Listed below are 11 zinc-doped crystals with their density of states near the Fermi level, distance to the site's neighbours and change in volume per atom. These are calculated values, obtained with PBE in the unnamed plane-wave code.

| crystal | crystal structure | defect | DOS within 0.4 eV of the Fermi level (states/eV per atom) | mean distance to neighbours (Å) | change in volume (%) |
|---|---|---|---|---|---|
| Co9S8 | Fm-3m | Zn-doped, cell of 34 atoms | 0.5 | 2.43 | 1.804 |
| BaSrPd4As4 | C2/m | Zn-doped, cell of 30 atoms | 0.5 | 2.66 | 0.243 |
| LuInAu2 | Heusler | Zn-doped, cell of 32 atoms | 0.4 | 3.01 | -0.306 |
| VSi2 | P6_422 | Zn-doped, cell of 27 atoms | 0.5 | 2.61 | 0.830 |
| TaCo2 | cubic Laves | Zn-doped, cell of 24 atoms | 1.4 | 2.41 | 0.878 |
| AlAg6Bi | Pmm2 | Zn-doped, cell of 32 atoms | 0.3 | 2.96 | -0.144 |
| Al4NiCuPt2 | Amm2 | Zn-doped, cell of 32 atoms | 0.3 | 2.81 | 0.061 |
| Li2AuP | P6_3/mmc | Zn-doped, cell of 32 atoms | 0.1 | 2.75 | 0.299 |
| Al3Cu2 | P-3m1 | Zn-doped, +1.6% biaxial strain in the (0001) plane, cell of 45 atoms | 0.3 | 2.76 | -0.262 |
| NiPtSiGe | Pm | Zn-doped, cell of 32 atoms | 0.4 | 2.68 | 0.320 |
| NiPdSi2 | Pmn2_1 | Zn-doped, cell of 32 atoms | 0.3 | 2.59 | 0.213 |

There is a general tendency for the change in volume per atom to be smaller where the distance to the site's neighbours is larger. For Zn-doped NiPtSiGe and Zn-doped NiPdSi2 the tendency is reversed. The distance to the site's neighbours is 2.68 Å for Zn-doped NiPtSiGe and 2.59 Å for Zn-doped NiPdSi2, while the change in volume per atom is 0.320 % and 0.213 %, so that the change in volume per atom of Zn-doped NiPtSiGe is larger despite its larger distance to the site's neighbours. The largest distance to the site's neighbours belongs to Zn-doped LuInAu2 (3.01 Å), and the smallest distance to the site's neighbours to Zn-doped TaCo2 (2.41 Å). For Zn-doped Co9S8 and Zn-doped TaCo2, the distance to the site's neighbours hardly differs (2.43 Å against 2.41 Å), while the change in volume per atom differs clearly (1.804 % against 0.878 %). Taking separately the 3 crystals that contain aluminium, I find a mean distance to the site's neighbours of 2.84 Å, compared with 2.64 Å for the other crystals.